Computed Fermi velocity and elastic constant C13 for a set of crystals that contain platinum

The table lists 12 crystals that contain platinum with their Fermi velocity and elastic constant C13, calculated with PBEsol in VASP.

```
crystal   structure  mean Fermi velocity (×10⁵ m/s)  C13 (GPa)
NiPtRu2      P4/mmm                            3.00     240.37
CuPtIrRu       P4mm                            4.87     202.94
NbCo2Pt      P4/mmm                            3.06     190.70
Ga2NiPt      P4/mmm                            6.37     178.20
FeAuPt2      P4/mmm                            3.02     196.72
Al3Pt         P-6m2                            7.17      90.15
Pt2SeO       P4/mmm                            7.28     100.42
CoNiPt         I4mm                            3.21     192.59
PtGeO2         R-3m                            4.35     143.32
YCdPt          I4mm                            5.69      81.64
NiPtRu2        P3m1                            3.15     189.79
Ta2PtW       P4/mmm                            3.95     238.15
```

The elastic constant C13 and the Fermi velocity tend to move in opposite directions. Against the tendency, the Fermi velocity of CuPtIrRu is higher than that of NiPtRu2 (P3m1) (4.87 ×10⁵ m/s against 3.15 ×10⁵ m/s), although CuPtIrRu has the higher elastic constant C13 (202.94 GPa against 189.79 GPa). The elastic constant C13 of NiPtRu2 (P4/mmm), 240.37 GPa, is the highest elastic constant C13 in the table. At the other end stands YCdPt with 81.64 GPa. Mean elastic constant C13: 211.03 GPa for the 3 crystals that contain ruthenium, 156.88 GPa for all others.